The table below holds the bulk modulus and Poisson's ratio of 12 crystals of space group R3, obtained from PET-OMat-S calculations performed in UPET.

```
crystal	bulk modulus (GPa)	Poisson's ratio
NaLiNb2O6	74.2	0.301
Fe2SnPbO6	128.8	0.321
CrAlMo4N6	310.7	0.277
Mg2GeSnO6	147.6	0.268
Zr3Hf3AlSn	98.2	0.302
Sc2TiBiO6	130.6	0.345
Ru4SiPb3	112.9	0.376
ScMn2BiO6	125.6	0.299
ScAl2RuO6	193.5	0.317
Ru4SiSn3	150.1	0.334
VAl2BiO6	164.1	0.293
Ru4SiGe3	172.3	0.312
```

With 0.376, Ru4SiPb3 shows the highest Poisson's ratio. Mg2GeSnO6 shows the lowest, with 0.268. The bulk modulus and the Poisson's ratio show no clear relation in this table.

Mg2GeSnO6 (bulk modulus 147.6 GPa, Poisson's ratio 0.268) and Ru4SiSn3 (bulk modulus 150.1 GPa, Poisson's ratio 0.334) match in bulk modulus but not in Poisson's ratio. The mean Poisson's ratio is 0.341 among the 3 crystals that contain silicon and 0.303 among the others.